## Crystals that contain tin: mean nearest-neighbour distance and formation energy

The table lists the mean nearest-neighbour distance and formation energy of 11 crystals that contain tin, calculated with RPBE in VASP 6.6.1. The mean atomic mass in the table is taken from the chemical formula, not from the calculations.

| crystal | structure | mean nearest-neighbour distance (Å) | mean atomic mass (u) | formation energy (eV/atom) |
|---|---|---|---|---|
| WSnO5 | Pmc2_1 | 1.928 | 54.6 | -1.608 |
| HfRuSn2O6 | P4/mmm | 2.181 | 61.3 | -1.465 |
| SnC2O6 | C222 | 1.459 | 26.5 | -0.695 |
| Pd3Sn | Cu3Au type | 2.879 | 109.5 | -0.489 |
| CdSnP2 | I-42d | 2.585 | 73.3 | -0.112 |
| NiCuSn2 | Pnnm | 2.633 | 89.9 | -0.112 |
| SiGeSn2 | P3m1 | 2.676 | 84.5 | 0.112 |
| Si3Sn5 | P-43m | 2.702 | 84.7 | 0.151 |
| Al2Sn | P6_222 | 2.988 | 57.6 | 0.205 |
| Si3Sn2Pb3 | P3m1 | 2.722 | 117.9 | 0.390 |
| Si3Sn2C3 | P3m1 | 1.993 | 44.7 | 0.557 |

At 2.988 Å, the mean nearest-neighbour distance of Al2Sn is the largest in the set. That of SnC2O6, 1.459 Å, is the smallest. Where the mean nearest-neighbour distance is larger, the mean atomic mass is usually higher as well. The tendency does not hold for Al2Sn and NiCuSn2. The mean nearest-neighbour distance of Al2Sn is larger, 2.988 Å against 2.633 Å, but its mean atomic mass, 57.6 u, is lower than that of NiCuSn2, 89.9 u.